### Table of density and minimum optical phonon frequency for crystals that contain silicon

Here we give the density and minimum optical phonon frequency of 13 crystals that contain silicon. The values come from SevenNet-l3i5 calculations in SevenNet.

| crystal | density (g/cm³) | min. optical phonon at Γ (cm⁻¹) |
|---|---|---|
| La2ZnSiO6 (P4/mmm) | 6.728 | -273 |
| SnSiO4 (I4_1md) | 5.640 | -182 |
| ZrV3Si8 (Cm) | 4.657 | -39 |
| SiGe4Sn5 (R3m) | 5.180 | 26 |
| CoAuSi2 (Pmn2_1) | 8.777 | 30 |
| Si3SnO8 (C2) | 2.783 | 60 |
| Si2Sn3C (I-4m2) | 5.027 | 74 |
| Si5Ge2SnC4 (Cm) | 4.297 | 76 |
| Mn2CdNi4Si (R-3m) | 7.998 | 84 |
| WSi2 (P6_222) | 9.725 | 87 |
| YNbSi2O8 (I-4) | 4.930 | 157 |
| SiC (R-3m) | 2.939 | 231 |
| NiSi2 (fluorite) | 4.751 | 263 |

Of all crystals here, WSi2 has the highest density. Its value is 9.725 g/cm³. The lowest density belongs to Si3SnO8, with 2.783 g/cm³. For these crystals, the density and the minimum optical phonon frequency do not seem to be related. Look for negative numbers in the frequency column. Each one is an imaginary frequency. A structure with such a frequency is not stable in this form.